We report density of states near the Fermi level, maximum atomic spin moment and work function of 10 films that contain nickel, all computed with PBE using GPAW.

\begin{tabular}{lrrrrr}
\hline
crystal & crystal structure & film & DOS within 0.2 eV of the Fermi level (states/eV per atom) & max. spin moment of an atom (μB) & work function (eV) \\
\hline
FeNi(11-20) & WC type & 6.3 Å & 1.0 & 2.95 & 4.267 \\
AlCoNi(110) & half-Heusler & 3.9 Å & 1.3 & 1.35 & 4.455 \\
CoNiSi(110) & half-Heusler & 3.8 Å & 1.5 & 1.17 & 4.489 \\
FeCoNi2B2(110) & Fmm2 & 3.6 Å & 0.8 & 2.56 & 4.496 \\
MnNi(110) & P4/mmm & 10.2 Å & 0.7 & 3.65 & 4.601 \\
MnNi2Si(110) & Heusler & 8.1 Å & 0.6 & 3.69 & 4.616 \\
FeNiPtMo(110) & P4mm & 7.6 Å & 0.9 & 2.95 & 4.663 \\
Fe2NiPt(110) & Pmmm & 8.6 Å & 0.9 & 2.91 & 4.944 \\
Co2NiIr(110) & Pmmm & 6.3 Å & 1.4 & 1.85 & 5.145 \\
CoNiPt2(110) & Pmmm & 4.4 Å & 1.5 & 2.06 & 5.267 \\
\hline
\end{tabular}

The 5 crystals that contain cobalt have a mean density of states near the Fermi level of 1.3 states/eV per atom, against 0.8 states/eV per atom for the rest. Maximum atomic spin moment and density of states near the Fermi level tend to move in opposite directions across the table. The trend does not hold for FeNi(11-20) and FeCoNi2B2(110): with a larger maximum atomic spin moment (2.95 μB against 2.56 μB), FeNi(11-20) has a higher density of states near the Fermi level (1.0 states/eV per atom against 0.8 states/eV per atom).